We look at the band gap, estimated Vickers hardness and elastic constant C11 of 15 crystals of space group I-4m2. The numbers are calculated, not measured. The method is PBE, and the program is VASP 6.6.1. The mean atomic mass is not a calculated result. It follows directly from the formula. PBE tends to give band gaps below the measured values.

```
crystal	band gap (eV)	estimated Vickers hardness (GPa)	C11 (GPa)	mean atomic mass (u)
In3As2P	0.000	4	93.15	87.5
In5Sb4As	0.000	3	69.10	113.6
In5As2P3	0.000	4	98.38	81.7
AlGa2Sb3	0.153	4	89.80	88.6
In5AsP4	0.208	5	103.43	77.3
AlIn2As2P	0.445	5	107.00	72.9
Ga3As2P	0.582	7	131.67	65.0
Ga2In3P5	0.720	6	121.62	63.9
Al3P2N	0.828	9	196.57	26.2
Ga3AsP2	1.046	7	142.52	57.7
AlB2PN2	1.068	25	456.97	17.9
Si4SnC5	1.137	23	433.73	29.1
B3PN2	1.326	38	591.78	15.2
Al5As2P3	1.474	7	144.00	37.8
Al3AsP2	1.521	7	145.71	36.3
```

The range of the elastic constant C11 runs from 69.10 GPa for In5Sb4As to 591.78 GPa for B3PN2. Look at the elastic constant C11 and the mean atomic mass side by side. Where the elastic constant C11 is higher, the mean atomic mass is mostly lower.

Ga3As2P and Ga2In3P5 do not fit the tendency. Ga3As2P has a higher elastic constant C11 (131.67 GPa, against 121.62 GPa for Ga2In3P5). Its mean atomic mass is higher all the same (65.0 u, against 63.9 u). Among the crystals that contain nitrogen, 3 in all, the mean elastic constant C11 is 415.11 GPa. Among the remaining ones it is 140.01 GPa.